The table lists the volume per atom, formation energy and density of 13 crystals that contain titanium, calculated with PET-OMat-S in UPET 0.3.1.

```
crystal                volume per atom (Å³)  formation energy (eV/atom)  density (g/cm³)
Ti4CN3 (R-3m)                         9.764                       −1.57             5.22
Ti4C3N (Pm-3m)                       10.029                       −1.13             5.00
TiNb2CN2 (P-3m1)                     10.732                       −1.08             7.06
Hf2TiN3 (I4/mmm)                     11.127                       −1.80            11.11
TiCo4W (F-43m)                       12.061                       −0.13            10.73
Zr3Hf2TiN4 (Cm)                      13.938                       −1.43             8.75
TiNbAl2Ru4 (Pmm2)                    14.865                       −0.38             8.36
TiAl2Rh (Pmc2_1)                     15.023                       −0.61             5.66
TiIr4Mo (F-43m)                      15.848                       −0.08            15.94
Ti3NbMo4 (P4/mmm)                    16.105                       −0.05             7.99
Ti3Ag (I4/mmm)                       17.125                        0.07             6.10
TiNb5 (P2/m)                         18.113                        0.01             7.83
TiGaAu (half-Heusler)                18.839                       −0.41             9.24
```

With 18.839 Å³, TiGaAu shows the largest volume per atom of the crystals listed, whereas Ti4CN3 shows the smallest volume per atom, 9.764 Å³. The data show a tendency for the formation energy to be higher in crystals whose volume per atom is larger.

TiAl2Rh and TiCo4W run counter to this trend. The volume per atom is 15.023 Å³ for TiAl2Rh and 12.061 Å³ for TiCo4W, whereas the formation energy is −0.61 eV/atom and −0.13 eV/atom, so that the formation energy of TiAl2Rh is lower despite its larger volume per atom. Separating the 3 crystals that contain carbon from the others gives mean volume per atom values of 10.175 Å³ and 15.304 Å³, respectively.